Values of density, Young's modulus and Poisson's ratio were computed with PET-OMAD-S in UPET 0.3.1 for 11 crystals that contain zinc. They are listed below.

| crystal | structure | density (g/cm³) | Young's modulus (GPa) | Poisson's ratio |
|---|---|---|---|---|
| MgZnAu6 | P4/mmm | 16.039 | 74 | 0.41 |
| Ti2Zn5Rh | I4/mmm | 7.689 | 106 | 0.36 |
| Zn2Cd4Te4SeS | C2 | 5.670 | 44 | 0.35 |
| ZnHgS2 | P-4m2 | 6.217 | 63 | 0.34 |
| Mg2Zn2Te3Se | R3m | 4.621 | 41 | 0.34 |
| NaZnF3 | cubic perovskite | 3.791 | 83 | 0.33 |
| Zn2CdSe3 | P3m1 | 5.485 | 59 | 0.33 |
| Zn3CdTe3Se | R3m | 5.709 | 55 | 0.32 |
| Zn8Te4Se3S | I-4m2 | 5.475 | 67 | 0.30 |
| Zn2Si2AsP3 | C2 | 3.811 | 125 | 0.25 |
| ZnAlInSe4 | I-4 | 4.995 | 53 | 0.25 |

A higher Poisson's ratio usually goes together with a higher density in this table. The trend is broken by Mg2Zn2Te3Se and Zn3CdTe3Se. With 0.34, Mg2Zn2Te3Se has a higher Poisson's ratio than Zn3CdTe3Se with 0.32, but the density of Mg2Zn2Te3Se (4.621 g/cm³) is lower than that of Zn3CdTe3Se (5.709 g/cm³).